# Volume per atom, band gap and effective hole mass of crystals that contain gallium

For 12 crystals that contain gallium, the volume per atom, band gap and effective hole mass were obtained from PBEsol calculations in VASP 6.6.1 and are collected in the following table.

```json
[
  {"crystal": "AlGa2N3", "structure": "Immm", "volume per atom (Å³)": 9.049, "band gap (eV)": 1.282, "hole mass (mₑ)": 0.6},
  {"crystal": "Ga4SiO8", "structure": "C2/m", "volume per atom (Å³)": 10.546, "band gap (eV)": 2.594, "hole mass (mₑ)": 3.4},
  {"crystal": "Sc2AlGaO6", "structure": "P-6m2", "volume per atom (Å³)": 10.672, "band gap (eV)": 3.165, "hole mass (mₑ)": 1.1},
  {"crystal": "GaAl3N4", "structure": "P3m1", "volume per atom (Å³)": 10.690, "band gap (eV)": 3.299, "hole mass (mₑ)": 0.7},
  {"crystal": "Ga3InN4", "structure": "R3m", "volume per atom (Å³)": 12.359, "band gap (eV)": 0.554, "hole mass (mₑ)": 0.3},
  {"crystal": "Sc7GaN8", "structure": "Pmm2", "volume per atom (Å³)": 13.880, "band gap (eV)": 2.304, "hole mass (mₑ)": 2.3},
  {"crystal": "Ga3P2N", "structure": "Cc", "volume per atom (Å³)": 16.686, "band gap (eV)": 1.073, "hole mass (mₑ)": 0.3},
  {"crystal": "Al3Ga2InP6", "structure": "Pm", "volume per atom (Å³)": 21.073, "band gap (eV)": 1.401, "hole mass (mₑ)": 0.3},
  {"crystal": "ZnGa4As4S", "structure": "R3m", "volume per atom (Å³)": 22.067, "band gap (eV)": 0.505, "hole mass (mₑ)": 0.1},
  {"crystal": "Al2GaIn3P6", "structure": "P3m1", "volume per atom (Å³)": 22.807, "band gap (eV)": 0.802, "hole mass (mₑ)": 0.3},
  {"crystal": "Ga3InSbP3", "structure": "Cm", "volume per atom (Å³)": 23.294, "band gap (eV)": 0.396, "hole mass (mₑ)": 0.1},
  {"crystal": "Al3GaCd2Se8", "structure": "C2", "volume per atom (Å³)": 25.275, "band gap (eV)": 1.747, "hole mass (mₑ)": 0.3}
]
```

- The band gap ranges from 0.396 eV for Ga3InSbP3 to 3.299 eV for GaAl3N4.
- A tendency for the effective hole mass to be larger in crystals whose band gap is larger can be seen in the table.
- Contrary to this tendency, GaAl3N4 has a larger band gap than Ga4SiO8 (3.299 eV against 2.594 eV), while its effective hole mass is smaller (0.7 mₑ against 3.4 mₑ).
- When the crystals are grouped, the 4 that contain indium show a mean band gap of 0.788 eV, while the remainder show 1.996 eV.